Mean nearest-neighbour distance and density of states near the Fermi level in a set of films that contain silicon

The table below lists the mean nearest-neighbour distance and density of states near the Fermi level of 9 films that contain silicon, all of which were calculated with r2SCAN in the unnamed plane-wave code.

```
crystal             crystal structure                     film  mean nearest-neighbour distance (Å)  DOS within 0.2 eV of the Fermi level (states/eV per atom)
Ni2SiGe(100)                     P2_1                    9.1 Å                                 2.33                                                        0.3
Ti2NbSi3(100)                       –  11 Å, Nb at the surface                                 2.63                                                        0.6
RuSi(110)                   CsCl type                    4.1 Å                                 2.45                                                        0.6
ZrTiSi2(010)                        –   8 Å, Zr at the surface                                 2.64                                                        0.6
NiSi(001)                        Pnma                   13.8 Å                                 2.26                                                        0.4
TiSi(100)                        Pnma                    9.7 Å                                 2.45                                                        0.5
Pd2Ir7Ru5Si14(110)                  –  15 Å, Pd at the surface                                 2.45                                                        0.2
Co2PdSi6(10-10)                 P-3m1                    6.5 Å                                 2.28                                                        0.4
ZrTiSi3Ge(100)                     C2                    6.6 Å                                 2.53                                                        0.5
```

In most cases, the crystals with a larger mean nearest-neighbour distance are also the ones whose density of states near the Fermi level is higher, so the two properties tend to rise together. An example that breaks the trend is Pd2Ir7Ru5Si14(110), whose mean nearest-neighbour distance of 2.45 Å is larger than the 2.26 Å of NiSi(001), but whose density of states near the Fermi level of 0.2 states/eV per atom is lower than the 0.4 states/eV per atom of NiSi(001).